Calculated values of formation energy and mean nearest-neighbour distance: crystals that contain zinc

The table lists the formation energy and mean nearest-neighbour distance of 10 crystals that contain zinc, calculated with MACE-MPA-0+D3(BJ) in MACE. Unlike the other columns, the mean atomic mass is fixed by the formula and was not calculated.

| crystal | structure | formation energy (eV/atom) | mean nearest-neighbour distance (Å) | mean atomic mass (u) |
|---|---|---|---|---|
| Zn3Hg3Te5S | P3m1 | −0.23 | 2.65 | 122 |
| ZnHg2SeS2 | P3m1 | −0.35 | 2.49 | 102 |
| Zn2CdHgSe3S | Pm | −0.52 | 2.47 | 89 |
| Zn5CdSe2S4 | P3m1 | −0.76 | 2.36 | 60 |
| MgHf2ZnO6 | R3 | −3.11 | 2.04 | 54 |
| Ba2ZnB2O6 | R-3m | −2.68 | 1.71 | 42 |
| MgZn2GaInO6 | Pm | −1.93 | 1.98 | 40 |
| MgZn3O4 | Pm | −1.89 | 1.98 | 36 |
| MgZn3Si2Ge2O12 | P1 | −2.24 | 1.76 | 31 |
| MgZnO2 | C2/m | −2.23 | 2.11 | 30 |

The largest mean nearest-neighbour distance here belongs to Zn3Hg3Te5S (2.65 Å), and the smallest to Ba2ZnB2O6 (1.71 Å). Where the formation energy is higher, the mean nearest-neighbour distance is usually larger too, although the relation is not strict. MgZn3O4 does not follow this pattern: its formation energy is higher than that of MgZnO2 (−1.89 eV/atom against −2.23 eV/atom), yet its mean nearest-neighbour distance is smaller (1.98 Å against 2.11 Å). Another exception is MgZn3Si2Ge2O12, whose formation energy of −2.24 eV/atom is higher than the −3.11 eV/atom of MgHf2ZnO6, while its mean nearest-neighbour distance of 1.76 Å is nonetheless smaller than that of MgHf2ZnO6, which is 2.04 Å. It should be borne in mind that such calculations do not establish whether all of these crystals can be made. Some are only on paper.